Data on maximum zone-centre phonon frequency without LO shift and lattice parameter c for crystals of the NiAs type that contain tin

The table below holds the maximum zone-centre phonon frequency without LO shift and lattice parameter c of 9 crystals of the NiAs type that contain tin, obtained from PET-MAD-S 1.6 calculations performed in UPET 0.3.1.

| crystal | max. phonon at Γ, no LO shift (cm⁻¹) | c (Å) |
|---|---|---|
| SnPb | 90 | 7.4926 |
| InSn | 128 | 6.5687 |
| GaSn | 159 | 5.8349 |
| AuSn | 160 | 5.6018 |
| PtSn | 185 | 5.4795 |
| RhSn | 204 | 5.7207 |
| PdSn | 209 | 5.5994 |
| NiSn | 257 | 5.0643 |
| AlSn | 325 | 5.6063 |

Crystals with a higher maximum zone-centre phonon frequency without LO shift tend to have a smaller lattice parameter c. AlSn departs from this trend: its maximum zone-centre phonon frequency without LO shift of 325 cm⁻¹ exceeds the 185 cm⁻¹ of PtSn, yet its lattice parameter c of 5.6063 Å is larger than the 5.4795 Å of PtSn.